### Refractive index, birefringence and density across crystals that contain oxygen

Below you'll find refractive index, birefringence and density for 8 crystals that contain oxygen. These are calculated values (r2SCAN, run in the unnamed plane-wave code).

```
crystal	long-wavelength refractive index	birefringence, extraordinary less ordinary index	density (g/cm³)
LiScO2 (P6_3/mmc)	1.859	-0.27	2.8
HfSiO4 (P-6m2)	1.470	0.01	3.3
SnSiO4 (I-4)	1.570	0.01	3.3
Na3NbO8 (I-42m)	1.660	0.05	3.3
KNbO3 (P4mm)	2.254	-0.22	4.6
ScGaO3 (R3c)	2.067	-0.05	5.1
BaSrTi2O6 (Fm-3m)	2.418	0.00	5.6
LaInO3 (R-3c)	2.120	-0.12	7.1
```

As a rule, a higher density goes along with a higher refractive index in this table, though it doesn't hold for every pair. HfSiO4 doesn't fit that tendency. Its density is higher than that of LiScO2 (3.3 g/cm³ against 2.8 g/cm³), yet its refractive index is lower (1.470 against 1.859). The density ranges from 2.8 g/cm³ for LiScO2 up to 7.1 g/cm³ for LaInO3.